Crystals that contain phosphorus, calculated estimated Vickers hardness and elastic constant C11

Calculations with GFN1-xTB in tblite gave the estimated Vickers hardness and elastic constant C11 shown here. The set covers 16 crystals that contain phosphorus. The mean atomic mass is not a calculated result. It follows from the formula.

```
crystal     structure  mean atomic mass (u)  estimated Vickers hardness (GPa)  C11 (GPa)
Al2Ga4As5P       P3m1                    62                                 5      108.3
Ga5In3P8         P3m1                    59                                 5      116.5
In3AsP2         P-4m2                    80                                 3       93.1
Al4As3P         P-4m2                    45                                 5      116.7
Ga7SbAs5P         R3m                    73                                 4       95.9
Al2InP3          P3m1                    44                                 5      114.0
AlGa2In2P5        R3m                    55                                 5      116.5
GaIn2P3          P3m1                    65                                 4      111.5
B2PN             P3m1                    17                                26      435.2
Al6SbP5          P3m1                    37                                 3      100.8
Al5SbP4           I-4                    38                                 5      106.7
Al4SbAsP2       I-42m                    46                                 4       96.9
Ga3InAsP3        P3m1                    61                                 5      116.9
B5P4N             R3m                    19                                20      344.7
GaInAsP         P-4m2                    73                                 4      105.6
Al4As3P           R3m                    45                                 5      115.8
```

A higher elastic constant C11 usually goes with a higher estimated Vickers hardness in this table. Compare GaIn2P3 and Al5SbP4. GaIn2P3 has the higher elastic constant C11, 111.5 GPa against 106.7 GPa. Its estimated Vickers hardness, 4 GPa, is still lower than the 5 GPa of Al5SbP4.